## Calculated density and mean nearest-neighbour distance for crystals that contain yttrium

This table collects 13 crystals that contain yttrium. Their density and mean nearest-neighbour distance were calculated with UPET 0.3.1 at the PET-OMAD-S level. The mean atomic mass column needs no calculation of its own, since the formula fixes it.

```
crystal	structure	density (g/cm³)	mean nearest-neighbour distance (Å)	mean atomic mass (u)
YSe	Immm	6.055	2.845	83.94
YAuSn	P6_3mc	9.847	2.841	134.86
LiYS2	R-3m	3.390	2.692	39.99
Y6ScAlN8	C2/m	5.655	2.336	44.84
YPbS2	P4/mmm	6.490	2.840	90.06
Y3ScCu4	Im-3m	6.118	2.922	70.73
YSc6InN8	C2/m	5.177	2.229	36.59
YTaS2	R-3m	7.932	2.563	83.49
LaYTa2O8	P2	7.562	1.989	59.81
YAl2Si2	P-3m1	3.374	2.578	39.81
Y2Al2GaN5	R3m	4.573	1.975	37.15
YSc3Sb4	Pm-3m	5.756	2.948	88.85
YGa2In3N6	Amm2	7.587	2.136	54.74
```

Looking at mean atomic mass and mean nearest-neighbour distance side by side, most crystals with a higher mean atomic mass also show a larger mean nearest-neighbour distance. An example that goes the other way: the mean atomic mass of LaYTa2O8 (59.81 u) is higher than that of YAl2Si2 (39.81 u), and still LaYTa2O8 has a smaller mean nearest-neighbour distance, 1.989 Å compared with 2.578 Å. A further case is YPbS2 compared with Y3ScCu4. Here YPbS2 has the higher mean atomic mass, 90.06 u against 70.73 u, and still its mean nearest-neighbour distance (2.840 Å) is smaller than that of Y3ScCu4 (2.922 Å). The largest mean nearest-neighbour distance in this set belongs to YSc3Sb4 (2.948 Å). The smallest belongs to Y2Al2GaN5 (1.975 Å).